Crystals with the half-Heusler structure: static permittivity, formation energy, lattice parameter a and elastic constant C44

The table lists the static permittivity, formation energy, lattice parameter a and elastic constant C44 of 14 crystals with the half-Heusler structure. All values were calculated with PBEsol in VASP.

```
crystal  static relative permittivity  formation energy (eV/atom)   a (Å)  C44 (GPa)
NaSrP                           10.11                       -0.79  6.9803       16.1
ZrNF                            35.08                       -2.42  5.1534       37.7
NbRuBi                          41.09                       -0.05  6.2328       46.2
LiMgN                           10.19                       -0.73  4.9646       66.4
TiPtSn                          25.29                       -0.86  6.1543       70.0
TiIrSb                          25.75                       -0.81  6.1055       73.2
ZrIrSb                          22.02                       -0.98  6.2921       78.2
ZrPtGe                          20.74                       -1.04  6.1334       78.7
TaFeSb                          35.60                       -0.36  5.8884       80.9
TaCoSn                          31.01                       -0.34  5.8902       81.2
ZrCoP                           26.32                       -1.06  5.6394       81.6
TiCoAs                          29.14                       -0.91  5.5378      100.8
TaIrGe                          25.61                       -0.60  5.9627      101.2
LiGaC                           14.75                        0.11  4.9327      107.3
```

Among these crystals, LiGaC has the highest formation energy (0.11 eV/atom) and ZrNF the lowest formation energy (-2.42 eV/atom). Between the elastic constant C44 and the formation energy, this table shows no clear connection. The 4 crystals that contain zirconium have a mean formation energy of -1.38 eV/atom. For the others, the mean is -0.53 eV/atom.